The table below lists the maximum gap near the Fermi level and maximum atomic spin moment of 12 point defects in crystals that contain magnesium, all calculated with r2SCAN+D3(BJ) in VASP 6.6.1. Structure relaxation was done separately, with r2SCAN, ahead of the calculations reported here.

| crystal | crystal structure | defect | max. gap near the Fermi level (eV) | max. spin moment of an atom (μB) |
|---|---|---|---|---|
| Mg3ZnO4 | Cmmm | Zn vacancy, cell of 31 atoms | 4.29 | 0.20 |
| Mg4SiGeO8 | P3m1 | Mg vacancy (site 2 of 2), cell of 27 atoms | 4.21 | 0.33 |
| MgO | rock salt | Cu-doped, cell of 32 atoms | 3.60 | 0.64 |
| Mg3SeS2 | P3m1 | P-doped, cell of 24 atoms | 2.78 | 0.32 |
| Na2MgC2O6 | R-3 | Pb-doped, cell of 44 atoms | 2.69 | 0.20 |
| MgSe | R3m | P-doped, cell of 24 atoms | 2.62 | 0.31 |
| MgBe4Se4S | Imm2 | P-doped, cell of 50 atoms | 2.29 | 0.31 |
| MgZn2O3 | R3 | Mg vacancy (site 1 of 2), cell of 23 atoms | 1.98 | 0.33 |
| Mg2Sn3O8 | P6_3mc | Mg vacancy (4-fold site), cell of 25 atoms | 1.93 | 0.56 |
| Mg2CdSe3 | Cc | 5.56% As | 1.39 | 0.32 |
| MgSiAs2O8 | Amm2 | As vacancy (site 1 of 2), cell of 23 atoms | 1.33 | 0.81 |
| Mg2SiSnN4 | Pc | N vacancy (site 1 of 4), cell of 31 atoms | 1.16 | 0.14 |

At the top end of the maximum gap near the Fermi level range sits the Zn vacancy in Mg3ZnO4 with 4.29 eV, and at the bottom end sits the N vacancy in Mg2SiSnN4 with 1.16 eV. For these crystals, maximum atomic spin moment and maximum gap near the Fermi level do not follow each other in any clear way.